Take 6 crystals that contain zinc. Their mean nearest-neighbour distance, density of states near the Fermi level and Fermi velocity, as listed below, were obtained from PBE+D3(BJ) calculations in VASP.

| crystal | structure | mean nearest-neighbour distance (Å) | DOS within 0.2 eV of the Fermi level (states/eV per atom) | mean Fermi velocity (×10⁵ m/s) |
|---|---|---|---|---|
| ZnCuO2 | P3m1 | 1.96 | 0.69 | 2.1 |
| ZnNiBrN | R3m | 2.23 | 0.30 | 2.4 |
| ZnSe | rock salt | 2.65 | 0.28 | 4.9 |
| ZnSe2 | CdI2 type | 2.58 | 0.66 | 6.7 |
| NaZn2 | P6/mmm | 2.74 | 0.31 | 10.1 |
| ZnAlCd | P4mm | 2.68 | 0.28 | 10.4 |

Now compare the Fermi velocity with the mean nearest-neighbour distance. Crystals whose Fermi velocity is higher mostly have a larger mean nearest-neighbour distance too. This is a tendency, not a strict rule. Compare ZnSe2 with ZnSe. The Fermi velocity is 6.7 ×10⁵ m/s for ZnSe2 and 4.9 ×10⁵ m/s for ZnSe. The mean nearest-neighbour distance is 2.58 Å for ZnSe2 and 2.65 Å for ZnSe. So here the trend breaks, since the mean nearest-neighbour distance of ZnSe2 is smaller. NaZn2 has the largest mean nearest-neighbour distance here, 2.74 Å. ZnCuO2 has the smallest, 1.96 Å.